All values in the table below are results of calculations with PBEsol in VASP. They give the Debye temperature, elastic constant C11 and band gap of 6 crystals with the rock-salt structure that contain tellurium.

| crystal | elastic Debye temperature (K) | C11 (GPa) | band gap (eV) |
|---|---|---|---|
| SrTe | 209.69 | 86.2 | 1.55 |
| CaTe | 250.20 | 94.2 | 1.35 |
| MgTe | 290.58 | 100.3 | 0.43 |
| SnTe | 227.59 | 137.6 | 0.00 |
| GaTe | 212.67 | 106.8 | 0.00 |
| EuTe | 199.65 | 112.6 | 0.00 |

The elastic constant C11 and the band gap tend to move in opposite directions across the table. For MgTe 0.43 eV, CaTe 1.35 eV, SrTe 1.55 eV, in which one element moves down its group, each step brings an increase in band gap.